# Computed values for crystals that contain oxygen: volume per atom and density

The table lists the volume per atom and density of 9 crystals that contain oxygen. The values were calculated with r2SCAN in VASP.

| crystal | volume per atom (Å³) | density (g/cm³) |
|---|---|---|
| MgO2 (I4/mcm) | 8.5 | 3.6 |
| MgO (WC type) | 9.6 | 3.5 |
| Ti2O3 (R-3c) | 10.4 | 4.6 |
| LiNbO3 (R-3c) | 10.6 | 4.6 |
| ZnO (P6_3/mmc) | 11.4 | 5.9 |
| AgO2 (C2/m) | 11.4 | 6.8 |
| SrVO3 (cubic perovskite) | 11.7 | 5.3 |
| In2O3 (Ia-3) | 13.2 | 7.0 |
| Cd2TeO (P4/mmm) | 21.5 | 7.1 |

The density of Cd2TeO is 7.1 g/cm³. This is the highest value in the table. The density of MgO is the lowest, at 3.5 g/cm³. Crystals with a larger volume per atom mostly have a higher density as well.

SrVO3 and AgO2 are an exception. SrVO3 has the larger volume per atom (11.7 Å³ against 11.4 Å³). Yet its density is lower, at 5.3 g/cm³ against 6.8 g/cm³. Density follows from two quantities: the mean atomic mass and the volume per atom. The first divided by the second, with u and Å³ as units, gives g/cm³ after multiplication by 1.6605.